I used tblite with GFN1-xTB to calculate the distance to the site's neighbours and change in volume per atom for 7 point defects in crystals that contain tin. The table gives the values I obtained.

```
crystal    crystal structure                      defect  mean distance to neighbours (Å)  change in volume (%)
Si5Ge2Sn5               Pmm2  As-doped, cell of 24 atoms                           2.5581                  0.14
Si7GeSn2                  Cm                     14.3% B                           2.1893                 -9.08
SiGeSn                 P-3m1   B-doped, cell of 24 atoms                           2.2044                 -3.51
Si4Ge7Sn                P3m1  Bi-doped, cell of 36 atoms                           2.7779                  1.51
SiGe2Sn                  R3m  Sb-doped, cell of 28 atoms                           2.6383                  0.04
GeSn                    P3m1  Sb-doped, cell of 24 atoms                           2.7089                  1.30
Si2Ge3Sn7               P3m1                    14.3% Ga                           2.6358                 -3.07
```

In general I found that a larger change in volume per atom goes together with a larger distance to the site's neighbours, but not in every case. An example that breaks the pattern is As-doped Si5Ge2Sn5 compared with Sb-doped SiGe2Sn. Its change in volume per atom (0.14 %) is larger than that of Sb-doped SiGe2Sn (0.04 %), and still its distance to the site's neighbours (2.5581 Å) is smaller than the 2.6383 Å of Sb-doped SiGe2Sn. The distance to the site's neighbours ranges from 2.1893 Å for Si7GeSn2 with 14.3% B to 2.7779 Å for Bi-doped Si4Ge7Sn.